Computed volume per atom, density, band gap and maximum atomic spin moment for crystals of space group C2/m that contain oxygen

This table collects PBEsol results for the volume per atom, density, band gap and maximum atomic spin moment of 7 crystals of space group C2/m that contain oxygen. I performed the calculations with VASP.

| crystal | volume per atom (Å³) | density (g/cm³) | band gap (eV) | max. spin moment of an atom (μB) |
|---|---|---|---|---|
| Ti3VO8 | 10.19 | 4.4 | 0.00 | 0.8 |
| MnFeO2 | 9.92 | 6.0 | 0.00 | 4.2 |
| Li3ZnCo2O6 | 8.31 | 5.0 | 0.00 | 0.3 |
| FeCuO2 | 10.92 | 5.8 | 0.00 | 3.5 |
| HfTi2TaO8 | 11.26 | 7.2 | 0.00 | 0.4 |
| FeAuO2 | 11.77 | 10.0 | 0.00 | 3.3 |
| Hf3VO8 | 11.68 | 8.5 | 0.00 | 1.0 |

In general, the volume per atom is larger where the density is higher, although the trend is not strict. Compare MnFeO2 and Ti3VO8. The density of MnFeO2 is higher (6.0 g/cm³ against 4.4 g/cm³), but its volume per atom is smaller (9.92 Å³ against 10.19 Å³), contrary to the tendency. I obtain each density as the mean atomic mass in u over the volume per atom in Å³, multiplied by 1.6605 to convert to g/cm³. FeAuO2 shows the highest density in the table, 10.0 g/cm³, while Ti3VO8 shows the lowest, 4.4 g/cm³.